Calculated effective hole mass and band gap of crystals that contain indium

Calculations with PBE+D3(BJ) in GPAW 26.7.0 supply the effective hole mass and band gap of the 11 crystals that contain indium gathered in the following table. The crystal structures had been relaxed with PBEsol before these calculations. Mean atomic masses are taken from the formula rather than from the calculations.

```
crystal	hole mass (mₑ)	band gap (eV)	mean atomic mass (u)
AlGaInP3 (P3m1)	0.250	1.182	51
Ga2In2SeS3 (Pm)	0.554	1.149	68
AlGa2InS6 (R3)	0.621	0.957	47
AlGaIn6P8 (Pm)	0.207	0.842	65
Al2GaIn3N6 (P31m)	0.359	0.815	46
Al2GaIn2As5 (C2)	0.125	0.754	73
Ga4In2AsP5 (Cm)	0.213	0.614	62
GaInCu2S4 (I-4)	0.252	0.462	55
Al2In2SbP3 (Cmm2)	0.180	0.439	62
Al4GaInSb6 (P3m1)	0.150	0.325	85
In3AsP2 (Imm2)	0.072	0.302	80
```

Where the effective hole mass is larger, the mean atomic mass is usually lower. One exception is Ga2In2SeS3: its effective hole mass is larger than that of AlGaInP3 (0.554 mₑ against 0.250 mₑ), yet its mean atomic mass, 68 u, is higher than that of AlGaInP3, 51 u. The 3 crystals that contain sulfur have a mean effective hole mass of 0.476 mₑ, the others one of 0.195 mₑ. Of the crystals listed, AlGa2InS6 has the largest effective hole mass, 0.621 mₑ, and In3AsP2 the smallest, 0.072 mₑ.